A table of densities of states near the Fermi level for crystals that contain nitrogen

The values in the table below are the densities of states near the Fermi level of 8 crystals that contain nitrogen, calculated with PBE+D4 using CP2K 2026.2. Before these calculations, the structures were relaxed with PBEsol. The mean atomic mass follows from the formula of each crystal and is not one of the calculated results.

| crystal | DOS within 0.2 eV of the Fermi level (states/eV per atom) | mean atomic mass (u) |
|---|---|---|
| CaN2 (I4/mmm) | 0.438 | 22.70 |
| In2SbN (R3m) | 0.419 | 91.35 |
| In2AsN (P3m1) | 0.193 | 79.64 |
| GaIn2AsN2 (Imm2) | 0.163 | 67.05 |
| InBSbN (R3m) | 0.125 | 65.35 |
| GaIn2As2N (Imm2) | 0.106 | 77.20 |
| GaInAsN (Pm) | 0.104 | 68.37 |
| Ga2PN (R3m) | 0.076 | 46.11 |

As far as this table goes, the mean atomic mass shows no clear dependence on the density of states near the Fermi level. Of all the crystals in the table, CaN2 has the highest density of states near the Fermi level, at 0.438 states/eV per atom, while Ga2PN has the lowest, at 0.076 states/eV per atom.